This section collects the distance to the site's neighbours and change in volume per atom of 14 point defects in crystals that contain silicon. Every value was obtained from PET-OMAD-S calculations carried out in UPET.

| crystal | crystal structure | defect | mean distance to neighbours (Å) | change in volume (%) |
|---|---|---|---|---|
| TiSi2 | Fddd | 12.5% Nb | 2.686 | 0.6 |
| Nb4SiC3 | P6_3/mmc | 12.5% Hf | 2.213 | 1.3 |
| WMoSi4 | P2_1/m | 6.25% Bi | 2.748 | 4.2 |
| PtSi | Pnma | 25% Pd | 2.658 | -0.5 |
| RuSi | P2_13 | Ga-doped, cell of 32 atoms | 2.718 | 0.4 |
| ZrTiSi2 | Pmn2_1 | 25% Ge | 2.667 | 1.6 |
| NiSi | P2_13 | 12.5% In | 2.577 | 5.0 |
| Si2Sn | C2/m | 25% As | 2.626 | -2.3 |
| Si6SnC | R3m | Sb-doped, cell of 32 atoms | 2.454 | 0.1 |
| MoSi2 | I4/mmm | 20% Ta | 2.631 | 1.7 |
| Si4C | I-4m2 | 12.5% Sb | 2.527 | 6.5 |
| SrSi2 | P4_132 | 12.5% Ba | 3.309 | 1.1 |
| TaSiC2 | P3m1 | 25% P | 2.285 | 11.8 |
| NbWSi4 | C2/m | 16.7% Hf, −3% biaxial strain in the (001) plane | 2.664 | 0.6 |

Among all entries, the largest distance to the site's neighbours is found for SrSi2 with 12.5% Ba and the smallest distance to the site's neighbours for Nb4SiC3 with 12.5% Hf, with values of 3.309 Å and 2.213 Å respectively. Neither a rising nor a falling tendency of the distance to the site's neighbours with the change in volume per atom can be made out in these data. The 4 crystals that contain carbon have a mean distance to the site's neighbours of 2.370 Å, while the mean for the remaining crystals is 2.728 Å.